**Crystals of space group P4/mmm: minimum optical phonon frequency, mean nearest-neighbour distance and maximum zone-centre phonon frequency without LO shift**

Calculated minimum optical phonon frequency, mean nearest-neighbour distance and maximum zone-centre phonon frequency without LO shift for 8 crystals of space group P4/mmm are given in the table. The calculations used PBE as implemented in GPAW 26.7.0.

```
crystal,min. optical phonon at Γ (cm⁻¹),mean nearest-neighbour distance (Å),"max. phonon at Γ, no LO shift (cm⁻¹)"
CaTiTeO2,-427.9,2.34,357
TiPbSeO2,-386.3,2.30,357
CaTiSeO2,-321.5,2.26,389
NaBiTe2,-94.3,3.12,179
TaWGe2,-92.3,2.60,257
Al3Ag,67.5,2.86,283
MgCdS2,77.8,2.69,262
Ga2Fe,84.9,2.56,247
```

The mean nearest-neighbour distance ranges from 2.26 Å for CaTiSeO2 to 3.12 Å for NaBiTe2. The maximum zone-centre phonon frequency without LO shift and the mean nearest-neighbour distance broadly move in opposite directions. Crystals with a higher maximum zone-centre phonon frequency without LO shift mostly have a smaller mean nearest-neighbour distance. Compare Al3Ag with Ga2Fe. The maximum zone-centre phonon frequency without LO shift is 283 cm⁻¹ for Al3Ag and 247 cm⁻¹ for Ga2Fe, so it is higher for Al3Ag, yet the mean nearest-neighbour distance of Al3Ag, 2.86 Å, is larger than the 2.56 Å of Ga2Fe.

As is conventional, the table reports imaginary frequencies with a negative sign. A structure showing one or more of them is not stable in the form considered.